Net spin moment per atom, band gap and lattice parameter c of crystals of space group I4/mcm that contain oxygen

For 8 crystals of space group I4/mcm that contain oxygen, we calculate the net spin moment per atom, band gap and lattice parameter c with PBEsol, running the calculations in VASP, and collect the results in the table below.

```
crystal  net moment per atom (μB)  band gap (eV)   c (Å)
SrMnO3                       0.00            0.4  7.5499
MnZnO3                       0.00            0.2  7.0357
EuTiO3                       1.36            0.0  7.8489
CaMnO3                       0.00            0.5  7.5406
CaRuO3                       0.07            0.0  7.5584
MgMnO3                       0.00            0.4  7.2031
RuPbO3                       0.25            0.0  7.9553
SrRuO3                       0.32            0.0  7.9105
```

The mean net spin moment per atom reaches 0.00 μB in the 4 crystals that contain manganese and 0.50 μB in the remaining crystals. The table shows an opposing tendency: a larger band gap usually goes with a smaller net spin moment per atom.